The table lists the elastic constant C12, minimum direct gap and Young's modulus of 17 crystals of space group P3m1. All values were calculated with r2SCAN in VASP.

<table>
<tr><th>crystal</th><th>C12 (GPa)</th><th>minimum direct gap (eV)</th><th>Young's modulus (GPa)</th></tr>
<tr><td>AlGa2SbAs2</td><td>38.62</td><td>0.24</td><td>102.20</td></tr>
<tr><td>Al3BiSbAs</td><td>33.61</td><td>0.28</td><td>82.45</td></tr>
<tr><td>AlInSbP</td><td>42.19</td><td>0.43</td><td>82.04</td></tr>
<tr><td>Cd3HgSeS3</td><td>51.08</td><td>0.52</td><td>44.09</td></tr>
<tr><td>Be3HgSeS3</td><td>48.02</td><td>0.58</td><td>106.31</td></tr>
<tr><td>Cd2HgS3</td><td>48.88</td><td>0.74</td><td>44.87</td></tr>
<tr><td>Ga2InN3</td><td>106.97</td><td>0.78</td><td>212.50</td></tr>
<tr><td>AlBAsN</td><td>76.18</td><td>0.81</td><td>275.23</td></tr>
<tr><td>Cd4SeS3</td><td>50.01</td><td>1.26</td><td>44.64</td></tr>
<tr><td>Mg3HgSeS3</td><td>47.47</td><td>1.26</td><td>49.54</td></tr>
<tr><td>SrAlSiH</td><td>39.63</td><td>1.50</td><td>105.85</td></tr>
<tr><td>AlIn2P3</td><td>48.28</td><td>1.69</td><td>99.89</td></tr>
<tr><td>MgTiN2</td><td>189.18</td><td>2.12</td><td>125.91</td></tr>
<tr><td>YScInN3</td><td>111.67</td><td>2.41</td><td>275.40</td></tr>
<tr><td>Al2InP3</td><td>53.09</td><td>2.44</td><td>114.34</td></tr>
<tr><td>Al2GaP3</td><td>54.44</td><td>2.54</td><td>134.81</td></tr>
<tr><td>AlSiCN</td><td>119.59</td><td>4.82</td><td>382.67</td></tr>
</table>

The elastic constant C12 and the minimum direct gap tend to rise together. A higher elastic constant C12 mostly goes with a larger minimum direct gap. The tendency does not hold for Cd3HgSeS3 and SrAlSiH. The elastic constant C12 of Cd3HgSeS3 is higher (51.08 GPa, against 39.63 GPa for SrAlSiH). Its minimum direct gap is smaller (0.52 eV, against 1.50 eV). A further exception is Ga2InN3 compared with AlIn2P3. The elastic constant C12 of Ga2InN3 is higher, 106.97 GPa compared with 48.28 GPa. Yet its minimum direct gap, 0.78 eV, is smaller than the 1.69 eV of AlIn2P3. The elastic constant C12 is highest for MgTiN2 (189.18 GPa) and lowest for Al3BiSbAs (33.61 GPa).